This table gives the degree of spin polarisation near the Fermi level, density of states near the Fermi level and net spin moment per atom of 7 crystals that contain strontium. Every value was computed with r2SCAN+rVV10 using VASP. Geometries come from an earlier relaxation with PBE.

| crystal | structure | degree of spin polarisation (%) | DOS within 0.2 eV of the Fermi level (states/eV per atom) | net moment per atom (μB) |
|---|---|---|---|---|
| SrFeCO2 | P4/mmm | 15.44 | 0.226 | 0.372 |
| Sr2MnRePb4 | I-4m2 | 32.37 | 0.671 | 0.528 |
| SrRuO3 | cubic perovskite | 58.45 | 0.240 | 0.452 |
| BaSrRu2O6 | P4/mmm | 60.80 | 0.254 | 0.419 |
| Sr2RuSnO6 | C2/m | 99.99 | 0.427 | 0.200 |
| Sr2HfRuO6 | C2/m | 100.00 | 0.282 | 0.200 |
| BaSrHfRuO6 | F-43m | 100.00 | 0.268 | 0.200 |

Across the table, degree of spin polarisation near the Fermi level mostly falls as net spin moment per atom increases, so a larger net spin moment per atom tends to mean a lower degree of spin polarisation near the Fermi level. Consider SrRuO3 and SrFeCO2. Although the net spin moment per atom of SrRuO3 is larger (0.452 μB against 0.372 μB), its degree of spin polarisation near the Fermi level is higher: 58.45 % against 15.44 %.